### Formation energy and effective electron mass of crystals that contain silicon

Using Quantum ESPRESSO, the formation energy and effective electron mass were calculated at the PBE level for 10 crystals that contain silicon, and the values are summarised in the following table.

```
crystal,structure,formation energy (eV/atom),electron mass (mₑ)
Si3GePb4C8,I-4m2,0.8037,0.141
ZnCdSiGeO6,R3,-1.7335,0.245
K2Si2Pb2O7,P-3,-2.1308,0.564
Al2In2SiO8,C2/m,-2.1967,0.321
Al2Ga2SiO8,C2/m,-2.4394,0.375
Ca2SiCO6,R32,-2.4744,0.725
TiSiO4,Pnc2,-2.7522,2.308
SiO2,C2,-2.7641,0.582
Lu2SiGeO7,Cm,-2.9337,0.445
Zr2TiSiO8,I-4,-3.1418,2.420
```

In general, the effective electron mass tends to be smaller where the formation energy is higher. Ca2SiCO6 and Lu2SiGeO7 depart from this pattern: with -2.4744 eV/atom against -2.9337 eV/atom, Ca2SiCO6 has the higher formation energy, yet its effective electron mass of 0.725 mₑ is larger than the 0.445 mₑ found for Lu2SiGeO7. Another departure from the tendency concerns K2Si2Pb2O7 and Al2Ga2SiO8, with formation energy values of -2.1308 eV/atom and -2.4394 eV/atom and effective electron mass values of 0.564 mₑ and 0.375 mₑ, respectively, so that the higher formation energy is here accompanied by the larger effective electron mass. Although their formation energies are nearly equal, at -2.7522 eV/atom for TiSiO4 and -2.7641 eV/atom for SiO2, the two crystals differ markedly in effective electron mass: 2.308 mₑ against 0.582 mₑ. The 3 crystals that contain germanium have a mean effective electron mass of 0.277 mₑ, compared with 1.042 mₑ for the remainder. Not all of the crystals listed need be obtainable in practice. Calculations such as these do not address that question, and some of the structures exist only on paper.